## A comparison of point defects in crystals that contain hydrogen by defect formation energy, maximum shift of a host atom and outward shift of the neighbours

This table contains 8 point defects in crystals that contain hydrogen together with their defect formation energy, maximum shift of a host atom and outward shift of the neighbours. None of the values were taken from elsewhere, since I calculated all of them with PET-OMAD-S in UPET 0.3.1.

```
crystal   crystal structure                                      defect  defect formation energy (eV)  max. shift of a host atom (Å)  mean outward shift of neighbours (Å)
BaCdSnH2               P3m1         Sn-on-Cd antisite, cell of 40 atoms                         0.387                          0.289                                  -0.3
V2H                I4_1/amd                 V vacancy, cell of 23 atoms                         2.018                          0.204                                  -0.1
ZrH                P4_2/mmc                Zr vacancy, cell of 31 atoms                         2.425                          0.186                                  -0.1
LuH2               fluorite                Lu vacancy, cell of 23 atoms                         1.086                          0.144                                   0.1
Na2H              CdI2 type                 H vacancy, cell of 26 atoms                         0.431                          0.079                                   0.1
ZrTiH2                P-4m2  H vacancy (next to 4 Ti), cell of 31 atoms                         0.973                          0.075                                  -0.1
ScNbH2                 Pmmm         Nb-on-Sc antisite, cell of 32 atoms                         0.774                          0.071                                  -0.1
HfH2                 I4/mmm                 H vacancy, cell of 47 atoms                         0.862                          0.054                                   0.0
```

As far as this table shows, the maximum shift of a host atom does not follow the defect formation energy in any obvious way. Of all the crystals in the table, the Zr vacancy in ZrH has the highest defect formation energy (2.425 eV) and the Sn-on-Cd antisite in BaCdSnH2 the lowest (0.387 eV).

For the defects, which are neutral, the energies are calculated with the pure elements as the source and sink of atoms.